Here we list Young's modulus, minimum optical phonon frequency and elastic constant C12 for 10 crystals of space group I4_1md. The calculations used SevenNet-0 and were run in SevenNet. The mean atomic mass is not a calculated result. It follows from the formula.

| crystal | Young's modulus (GPa) | min. optical phonon at Γ (cm⁻¹) | C12 (GPa) | mean atomic mass (u) |
|---|---|---|---|---|
| TiMoB2 | 268.28 | 117.4 | 196 | 41 |
| CrMoB2 | 236.78 | 101.0 | 223 | 42 |
| FeMoB2 | 156.97 | 77.4 | 183 | 43 |
| Al2TeS2 | 35.57 | 55.3 | 7 | 49 |
| NbN | 374.51 | 152.1 | 215 | 53 |
| YTaO4 | 164.17 | 68.3 | 16 | 56 |
| RuWO4 | 161.72 | 90.6 | 77 | 58 |
| NbP | 182.68 | 128.4 | 159 | 62 |
| NbAs | 125.69 | 107.4 | 161 | 84 |
| LaAuSi | 57.77 | 48.8 | 70 | 121 |

In most cases, the elastic constant C12 is higher where the Young's modulus is higher. This is a tendency, not a rule. Compare YTaO4 and NbAs. YTaO4 has the higher Young's modulus, 164.17 GPa against 125.69 GPa. But its elastic constant C12 is lower, 16 GPa against 161 GPa. Replacing one element by the next one down its group does not move the elastic constant C12 steadily in one direction: NbN 215 GPa, NbP 159 GPa, NbAs 161 GPa.